Nitrogen-doped crystals: calculated density of states near the Fermi level and substitution energy

The table below collects the density of states near the Fermi level and substitution energy of 11 nitrogen-doped crystals, all of which were calculated at the PBEsol level with GPAW 26.7.0.

```
crystal      crystal structure                     defect  DOS within 0.4 eV of the Fermi level (states/eV per atom)  substitution energy (eV)
Ti4Al2BC                 P-3m1  N-doped, cell of 32 atoms                                                      0.564                     −2.28
Hf2MoSiC4                 P3m1  N-doped, cell of 32 atoms                                                      0.300                     −1.77
VSi3C4                    P3m1  N-doped, cell of 32 atoms                                                      0.328                     −1.19
Si3Ge2Sn2C3               P3m1  N-doped, cell of 30 atoms                                                      0.145                     −0.61
Si5C                     I-4m2  N-doped, cell of 30 atoms                                                      0.137                     −0.58
Si2GeC                    P3m1  N-doped, cell of 36 atoms                                                      0.227                     −0.27
Si3C                      P3m1  N-doped, cell of 36 atoms                                                      0.238                     −0.22
Si3GeC2                  I-4m2  N-doped, cell of 30 atoms                                                      0.220                      0.01
Zr3O                    P6_322  N-doped, cell of 24 atoms                                                      0.712                      1.74
Ge                     diamond  N-doped, cell of 32 atoms                                                      0.115                      1.92
VO2                   P4_2/mnm  N-doped, cell of 24 atoms                                                      0.535                      3.17
```

At one end of the range of densities of states near the Fermi level stands N-doped Zr3O with 0.712 states/eV per atom, at the other N-doped Ge with 0.115 states/eV per atom. Knowing the density of states near the Fermi level of a crystal in this set says little about its substitution energy, since the two vary without any evident pattern.

The defect energies are for neutral defects, with atoms exchanged with the pure elements.